Here are 7 crystals that contain palladium. The columns show minimum direct gaps. These are calculated values. The method is r2SCAN, and the program is GPAW. The structures came from an earlier relaxation. That relaxation used PBEsol. The mean atomic mass is not a calculated result. It follows from the formula.

```
crystal,structure,minimum direct gap (eV),mean atomic mass (u)
Rb2Pd3Te4,Fddd,0.8,111.2
ScPdSb,half-Heusler,1.3,91.0
Rb2Pd3Se4,Fddd,1.2,89.6
PdPtSe2S2,P2_1/c,0.9,87.3
Rb2PdC2,P-3m1,1.7,60.3
Cs2PdF6,Fm-3m,2.9,54.0
K2PdC2,P-3m1,1.5,41.7
```

Cs2PdF6 has the largest minimum direct gap in the table, at 2.9 eV. Rb2Pd3Te4 has the smallest, at 0.8 eV. The mean atomic mass and the minimum direct gap tend to move in opposite directions. A higher mean atomic mass usually comes with a smaller minimum direct gap. Not every pair fits. ScPdSb has the higher mean atomic mass, 91.0 u compared with 87.3 u for PdPtSe2S2. Its minimum direct gap, 1.3 eV, is larger than the 0.9 eV of PdPtSe2S2.